Calculated mean nearest-neighbour distance and surface energy of films with (110) faces that contain tungsten

Each of the 16 films with (110) faces that contain tungsten below is given with its mean nearest-neighbour distance and surface energy. These were calculated with EAM in LAMMPS.

```json
[
  {"crystal": "WMo6(110)", "crystal structure": "C2/m", "film": "13.0 Å", "mean nearest-neighbour distance (Å)": 2.695, "surface energy (J/m²)": 2.43},
  {"crystal": "W(110)", "crystal structure": "bcc", "film": "8.9 Å", "mean nearest-neighbour distance (Å)": 2.675, "surface energy (J/m²)": 2.31},
  {"crystal": "TiNiWMo(110)", "crystal structure": "F-43m", "film": "4.4 Å", "mean nearest-neighbour distance (Å)": 2.604, "surface energy (J/m²)": 1.91},
  {"crystal": "WMo(110)", "crystal structure": "CsCl type", "film": "4.5 Å", "mean nearest-neighbour distance (Å)": 2.681, "surface energy (J/m²)": 2.37},
  {"crystal": "W2Mo5(110)", "crystal structure": "C2/m", "film": "13.0 Å", "mean nearest-neighbour distance (Å)": 2.696, "surface energy (J/m²)": 2.52},
  {"crystal": "WMo2(110)", "crystal structure": "I4/mmm", "film": "4.4 Å", "mean nearest-neighbour distance (Å)": 2.672, "surface energy (J/m²)": 2.31},
  {"crystal": "TaW2Mo2(110)", "crystal structure": "I4/mmm", "film": "6.8 Å", "mean nearest-neighbour distance (Å)": 2.713, "surface energy (J/m²)": 2.25},
  {"crystal": "TaW3(110)", "crystal structure": "Fm-3m", "film": "9.0 Å", "mean nearest-neighbour distance (Å)": 2.740, "surface energy (J/m²)": 2.41},
  {"crystal": "TaWMo(110)", "crystal structure": "I4mm", "film": "6.7 Å", "mean nearest-neighbour distance (Å)": 2.726, "surface energy (J/m²)": 2.23},
  {"crystal": "WMo3(110)", "crystal structure": "Cmme", "film": "6.5 Å", "mean nearest-neighbour distance (Å)": 2.668, "surface energy (J/m²)": 2.65},
  {"crystal": "TaWMo2(110)", "crystal structure": "Heusler", "film": "9.1 Å", "mean nearest-neighbour distance (Å)": 2.724, "surface energy (J/m²)": 2.29},
  {"crystal": "W2Mo(110)", "crystal structure": "Cmme", "film": "6.4 Å", "mean nearest-neighbour distance (Å)": 2.675, "surface energy (J/m²)": 2.86},
  {"crystal": "TiW4(110)", "crystal structure": "C2/m", "film": "8.4 Å", "mean nearest-neighbour distance (Å)": 2.699, "surface energy (J/m²)": 2.66},
  {"crystal": "W2Mo3(110)", "crystal structure": "C2/m", "film": "12.6 Å", "mean nearest-neighbour distance (Å)": 2.694, "surface energy (J/m²)": 2.81},
  {"crystal": "Ta2W(110)", "crystal structure": "P4/mmm", "film": "4.6 Å", "mean nearest-neighbour distance (Å)": 2.748, "surface energy (J/m²)": 2.09},
  {"crystal": "W4Mo3(110)", "crystal structure": "I4/mmm", "film": "4.4 Å", "mean nearest-neighbour distance (Å)": 2.681, "surface energy (J/m²)": 2.39}
]
```

Knowing the mean nearest-neighbour distance of a crystal here says little about its surface energy. Averaged over the 5 crystals that contain tantalum, the surface energy is 2.25 J/m². For the others it is 2.47 J/m².